# Computed values of refractive index, density, band gap and static permittivity for crystals of space group Pm-3m

I used VASP with PBEsol to calculate the refractive index, density, band gap and static permittivity for 7 crystals of space group Pm-3m. The table gives the values I obtained.

| crystal | long-wavelength refractive index | density (g/cm³) | band gap (eV) | static relative permittivity |
|---|---|---|---|---|
| CeHf3O8 | 2.44 | 10.0 | 2.136 | 37.4 |
| Ce3HfO8 | 2.70 | 8.1 | 1.918 | 34.9 |
| MgCd3F8 | 1.64 | 5.8 | 3.290 | 9.4 |
| Sr3PbF8 | 1.60 | 5.3 | 5.140 | 10.3 |
| Ba4Te3Se | 2.47 | 5.2 | 1.522 | 15.3 |
| SrCa3Se4 | 2.40 | 4.1 | 1.909 | 12.6 |
| Li4BrCl3 | 1.79 | 2.6 | 5.941 | 14.3 |

I found the highest static permittivity for CeHf3O8, at 37.4, while the lowest belongs to MgCd3F8, at 9.4. Crystals with a higher static permittivity mostly have a higher refractive index as well, though this is a tendency and not a strict rule. An example that breaks the pattern is CeHf3O8 compared with Ce3HfO8. Its static permittivity (37.4) is higher than that of Ce3HfO8 (34.9), and still its refractive index (2.44) is lower than the 2.70 of Ce3HfO8.